For 12 films that contain sulfur, the table gives the mean nearest-neighbour distance and surface energy as calculated with SevenNet-l3i5 in SevenNet 0.13.0.

```json
[
  {"crystal": "VS2(100)", "crystal structure": "rutile", "film": "8.5 Å", "mean nearest-neighbour distance (Å)": 2.27, "surface energy (J/m²)": 0.02},
  {"crystal": "ZnHgSeS(11-20)", "crystal structure": "P3m1", "film": "6.1 Å", "mean nearest-neighbour distance (Å)": 2.43, "surface energy (J/m²)": 0.20},
  {"crystal": "V4GaS8(001)", "crystal structure": "F-43m", "film": "4.9 Å", "mean nearest-neighbour distance (Å)": 2.28, "surface energy (J/m²)": 0.27},
  {"crystal": "Mg3Te2S(11-20)", "crystal structure": "P3m1", "film": "8.7 Å", "mean nearest-neighbour distance (Å)": 2.59, "surface energy (J/m²)": 0.27},
  {"crystal": "Zn4Te2SeS(010)", "crystal structure": "Cm", "film": "6.3 Å", "mean nearest-neighbour distance (Å)": 2.42, "surface energy (J/m²)": 0.28},
  {"crystal": "CuAgS(010)", "crystal structure": "Cmcm", "film": "13.4 Å", "mean nearest-neighbour distance (Å)": 2.30, "surface energy (J/m²)": 0.29},
  {"crystal": "InAg2BS4(100)", "crystal structure": "I-4", "film": "5.5 Å", "mean nearest-neighbour distance (Å)": 2.15, "surface energy (J/m²)": 0.30},
  {"crystal": "ZnSO4(100)", "crystal structure": "I-4", "film": "10.0 Å", "mean nearest-neighbour distance (Å)": 1.56, "surface energy (J/m²)": 0.34},
  {"crystal": "Zn2SeS(11-20)", "crystal structure": "R3m", "film": "5.8 Å", "mean nearest-neighbour distance (Å)": 2.33, "surface energy (J/m²)": 0.41},
  {"crystal": "Mg5Te2S3(100)", "crystal structure": "I-4m2", "film": "6.4 Å", "mean nearest-neighbour distance (Å)": 2.51, "surface energy (J/m²)": 0.44},
  {"crystal": "SiS2(110)", "crystal structure": "I-42d", "film": "6.0 Å", "mean nearest-neighbour distance (Å)": 2.06, "surface energy (J/m²)": 0.50},
  {"crystal": "PtS(101)", "crystal structure": "P4_2/mmc", "film": "9.0 Å", "mean nearest-neighbour distance (Å)": 2.30, "surface energy (J/m²)": 0.65}
]
```

The largest mean nearest-neighbour distance in the table belongs to Mg3Te2S(11-20), the smallest mean nearest-neighbour distance to ZnSO4(100). Between surface energy and mean nearest-neighbour distance, the values in the table reveal no clear connection.